### Computed lattice parameter b, lattice parameter a and density for crystals of space group P2 that contain nitrogen

Calculations with r2SCAN in the unnamed code give the lattice parameter b, lattice parameter a and density of 6 crystals of space group P2 that contain nitrogen, collected in the table.

```
crystal	b (Å)	a (Å)	density (g/cm³)
Ta3Mo3CN5	5.0371	4.08	12.0
Ta3Mo3C4N2	5.0947	4.10	11.7
Ta3Mo3C5N	5.1158	4.11	11.6
Al2Ga2AsPN2	4.9867	4.98	4.4
Al2Ga2Sb2PN	5.4621	5.52	4.7
Y2Sc2AlIn3N8	6.5957	5.62	6.3
```

At the extremes of lattice parameter b lie Y2Sc2AlIn3N8, with 6.5957 Å, and Al2Ga2AsPN2, with 4.9867 Å. In most cases, the lattice parameter a is larger where the lattice parameter b is larger.

Ta3Mo3C4N2 departs from this trend: its lattice parameter b of 5.0947 Å exceeds the 4.9867 Å of Al2Ga2AsPN2, yet its lattice parameter a of 4.10 Å is smaller than the 4.98 Å of Al2Ga2AsPN2. A mean lattice parameter b of 5.0825 Å is found for the 3 crystals that contain molybdenum, against 5.6815 Å for all others. The calculations leave open whether every crystal listed can be made. A number of them have not been realised outside computation.